### Calculated mean nearest-neighbour distance and density across crystals of space group I4/mmm

Here we have 17 crystals of space group I4/mmm. Their mean nearest-neighbour distance and density were computed with PET-OMAD-S, using UPET. The mean atomic mass column is not a result of the calculations but follows from the formula.

```
crystal,mean nearest-neighbour distance (Å),mean atomic mass (u),density (g/cm³)
Cd3SnTe4,3.0120,120.79,7.2
Sn4Pb4Te3SeS4,3.0074,118.35,7.0
Hf2Pd,2.8632,154.47,13.6
LiAg3,2.8269,82.64,8.6
BaAg2As2,2.8180,100.58,7.4
HfAl3,2.7688,64.86,6.4
Al3Cu,2.7510,36.12,4.1
NbW4,2.7333,165.65,17.1
NaZn2Al2,2.7008,41.54,3.6
TiW2,2.6987,138.52,14.7
YOs2Si2,2.5354,105.11,10.6
CaNi2Si2,2.4361,42.73,4.8
YNi2Si2,2.4287,52.49,6.0
ZrCo2Si2,2.3494,53.05,6.7
Mg2CdO3,2.1137,34.84,5.3
Al3InN4,2.0454,31.47,5.5
YC2,1.6754,37.64,4.6
```

The highest density in the table belongs to NbW4 (17.1 g/cm³), the lowest to NaZn2Al2 (3.6 g/cm³). If you compare crystals two at a time, the one with the higher mean atomic mass mostly also has the higher density.

The tendency does not hold for NaZn2Al2 and Al3InN4. The mean atomic mass is 41.54 u for NaZn2Al2 and 31.47 u for Al3InN4, while the density is 3.6 g/cm³ and 5.5 g/cm³ respectively, so the density of NaZn2Al2 is lower. The volume per atom is 19.01 Å³ for NaZn2Al2 and 9.53 Å³ for Al3InN4. This extra room is what makes NaZn2Al2 the less dense crystal, despite its heavier atoms. A mean density of 4.9 g/cm³ holds for the 4 crystals that contain aluminium, while the rest average 8.7 g/cm³.